For this part of the report we calculated the ionisation energy, electron affinity, mean nearest-neighbour distance and surface energy of 8 films that contain phosphorus using r2SCAN+D3(BJ)-ATM in the unnamed code, and the results are collected in the table.

| crystal | crystal structure | film | ionisation energy (eV) | electron affinity (eV) | mean nearest-neighbour distance (Å) | surface energy (J/m²) |
|---|---|---|---|---|---|---|
| Al6As5P(10-10) | P31m | 6.0 Å | 5.780 | 4.4 | 2.406 | 0.96 |
| AlGa3As2P2(010) | Cm | 3.9 Å | 5.729 | 3.6 | 2.316 | 0.77 |
| AlGaInP3(11-20) | P3m1 | 7.9 Å | 5.680 | 4.0 | 2.360 | 0.93 |
| In4AsP3(11-20) | P3m1 | 6.3 Å | 5.619 | 4.1 | 2.538 | 0.75 |
| Nb2AsP(010) | Pc | 14.3 Å | 4.090 | 4.0 | 2.521 | 2.23 |
| La5As4P(010) | Immm | 9.1 Å | 3.773 | 3.6 | 3.022 | 0.76 |
| Sr2ZnAsP(110) | Cmc2_1 | 12.2 Å | 2.708 | 1.7 | 2.626 | 1.07 |
| BaNaP(10-10) | P-62m | 13.6 Å | 2.387 | 1.5 | 3.032 | 0.74 |

Most of the time, the crystals whose electron affinity is larger are also the ones whose ionisation energy is higher. One case that goes against this is In4AsP3(11-20) compared with AlGa3As2P2(010). With an electron affinity of 4.1 eV against 3.6 eV, In4AsP3(11-20) has the larger electron affinity, but its ionisation energy of 5.619 eV is lower than the 5.729 eV of AlGa3As2P2(010). Of all the crystals in the table, Al6As5P(10-10) has the largest electron affinity (4.4 eV) and BaNaP(10-10) the smallest (1.5 eV).